## Point defects in crystals that contain sulfur: change in volume per atom and distance to the site's neighbours

This table lists the change in volume per atom and distance to the site's neighbours of 12 point defects in crystals that contain sulfur. The values were calculated with rev-vdW-DF2 in VASP.

```
crystal    crystal structure                      defect  change in volume (%)  mean distance to neighbours (Å)
SnSeS                     Pm                       25% I                   8.1                           3.0944
WMoSe3S                 P3m1   N-doped, cell of 24 atoms                  -1.7                           2.0053
ZrSnSeS3                P3m1   P-doped, cell of 24 atoms                  -1.9                           2.5888
W2Se3S                  P3m1                    8.33% As                  -0.6                           2.5459
PdPtTeS                  R3m  Sb-doped, cell of 28 atoms                   1.9                           2.5723
Bi2S3                   R-3m                    16.7% Sb                   2.7                           3.0246
Ge2SeS                Pmn2_1                    6.25% Li                  -0.6                           2.4245
Ge4TeSeS2                 Pm                    12.5% Ga                  -0.7                           2.6598
MoSeS                  P-6m2  Fe-doped, cell of 24 atoms                  -0.7                           2.4525
Pt5Se7S3                P3m1                    4.76% Br                   1.1                           2.6759
Sn2H2S                  C2/m   P-doped, cell of 30 atoms                  -2.9                           3.0982
HfTiS4                 P-3m1  Sn-doped, cell of 24 atoms                   2.8                           2.5749
```

The change in volume per atom ranges from -2.9 % for P-doped Sn2H2S to 8.1 % for SnSeS with 25% I. In this table, the change in volume per atom and the distance to the site's neighbours are not clearly related.